Listed below are 18 crystals that contain nickel with their basal-plane Drude plasma energy and product of resistivity and mean free path, as computed with PBEsol in VASP.

| crystal | structure | basal-plane Drude plasma energy (eV) | resistivity × mean free path (×10⁻¹⁶ Ω m²) |
|---|---|---|---|
| Mg2Ni3B | R-3m | 3.04 | 12.5 |
| TiNi | P4/nmm | 4.21 | 9.3 |
| Ni3Sn | I4/mmm | 4.37 | 9.3 |
| LuNi2B2C | I4/mmm | 4.79 | 9.7 |
| Ti2NiW | P4/mmm | 5.12 | 8.9 |
| NiPtGe | I-4m2 | 5.37 | 10.6 |
| FeCoNi2 | I-4m2 | 5.72 | 7.0 |
| NiCu3 | I4/mmm | 6.03 | 8.1 |
| AlNiCu2 | R-3m | 6.05 | 8.3 |
| Ni3Pd | P4/mmm | 6.44 | 5.4 |
| NiCu2 | I4/mmm | 6.47 | 6.8 |
| FeCoNi2 | R-3m | 6.53 | 6.1 |
| FeNiPt2 | P-6m2 | 6.63 | 7.2 |
| AlNi | P4/mmm | 7.29 | 7.3 |
| Al3Ni | I4/mmm | 7.40 | 7.3 |
| NiRh2 | I4/mmm | 7.51 | 3.8 |
| NiTc | P4/mmm | 7.70 | 4.5 |
| NiRu | P4/mmm | 7.72 | 4.4 |

The product of resistivity and mean free path is largest for Mg2Ni3B, at 12.5 ×10⁻¹⁶ Ω m², and smallest for NiRh2, at 3.8 ×10⁻¹⁶ Ω m². Crystals with a higher basal-plane Drude plasma energy generally have a smaller product of resistivity and mean free path. Al3Ni departs from this tendency: its basal-plane Drude plasma energy is higher than that of Ni3Pd (7.40 eV against 6.44 eV), yet its product of resistivity and mean free path is larger (7.3 ×10⁻¹⁶ Ω m² against 5.4 ×10⁻¹⁶ Ω m²).